## Gallium-doped crystals: distance to the site's neighbours and change in volume per atom

Using GPAW, the distance to the site's neighbours and change in volume per atom were calculated at the PBE level for 11 gallium-doped crystals, and the values are summarised in the following table.

```
crystal    crystal structure                      defect  mean distance to neighbours (Å)  change in volume (%)
W4Si7Ge                 Amm2  Ga-doped, cell of 24 atoms                             2.68                   0.8
WMoSi4                    P2  Ga-doped, cell of 36 atoms                             2.66                   0.6
MnZn               CsCl type  Ga-doped, cell of 32 atoms                             2.62                   0.3
BaSi2                   Pnma  Ga-doped, cell of 24 atoms                             2.61                   0.1
SiGe2Sn                 P3m1  Ga-doped, cell of 36 atoms                             2.53                   0.2
Si3Ge5Sn2                R3m  Ga-doped, cell of 30 atoms                             2.51                   0.3
ZnS                   P6_3mc  Ga-doped, cell of 36 atoms                             2.49                   1.4
Ge                   diamond  Ga-doped, cell of 32 atoms                             2.48                   0.0
SiGe4                    R3m  Ga-doped, cell of 30 atoms                             2.47                   0.1
AlP              zinc blende  Ga-doped, cell of 32 atoms                             2.40                   0.1
InH2F                 P4/mmm  Ga-doped, cell of 32 atoms                             1.77                  -2.9
```

Crystals with a larger change in volume per atom generally have a larger distance to the site's neighbours as well. The comparison of Ga-doped ZnS with Ga-doped MnZn runs counter to this trend. Although Ga-doped ZnS has the larger change in volume per atom of the two (1.4 % against 0.3 %), its distance to the site's neighbours is smaller (2.49 Å against 2.62 Å).